**Calculated band gap, electron affinity and ionisation energy of films that contain silicon**

Below are the band gap, electron affinity and ionisation energy of 15 films that contain silicon. They come from HSE06@PBE calculations in GPAW. Structural relaxation was done separately, with LDA.

| crystal | crystal structure | film | band gap (eV) | electron affinity (eV) | ionisation energy (eV) |
|---|---|---|---|---|---|
| SiC(10-10) | P6_3mc | 10.7 Å, H-capped | 3.6 | 2.0 | 5.6 |
| MgSiO3(11-20) | R-3 | 4.7 Å | 5.7 | 2.3 | 8.0 |
| ZrSiO4(110) | I4_1/amd | 7.0 Å | 6.3 | 2.7 | 9.0 |
| HfSiC2(11-20) | P3m1 | 5.0 Å | 1.2 | 2.8 | 4.0 |
| SiGe3(11-20) | R3m | 5.9 Å, H-capped | 2.1 | 2.9 | 5.0 |
| SiGeN2O(100) | P2_1 | 14.3 Å | 4.7 | 3.0 | 7.7 |
| Si2N2O(010) | Cmc2_1 | 5.5 Å | 4.1 | 3.2 | 7.2 |
| SiO2(110) | rutile | 14.7 Å | 5.9 | 3.3 | 9.2 |
| Si3N4(0001) | P6_3/m | 5.8 Å | 3.7 | 3.3 | 7.0 |
| Si2Ge3Sn(010) | Imm2 | 18.0 Å, H-capped | 1.1 | 3.4 | 4.4 |
| ZrSi3O8(010) | Cmmm | 9.4 Å | 4.5 | 3.4 | 7.9 |
| Si6PN5O3(110) | – | 14 Å, P at the surface | 2.9 | 3.5 | 6.4 |
| Si5S2O8(001) | – | 9 Å, S at the surface | 4.2 | 3.7 | 7.9 |
| ZnSiN2(11-20) | R3m | 7.6 Å | 2.6 | 3.8 | 6.4 |
| SnSiO4(100) | P-42_1m | 4.4 Å | 4.6 | 4.7 | 9.3 |

In most cases, a larger band gap goes with a higher ionisation energy. Compare MgSiO3(11-20) with SnSiO4(100). The band gap of MgSiO3(11-20) is larger, at 5.7 eV against 4.6 eV. But its ionisation energy is lower, at 8.0 eV against 9.3 eV. The band gap ranges from 1.1 eV for Si2Ge3Sn(010) to 6.3 eV for ZrSiO4(110).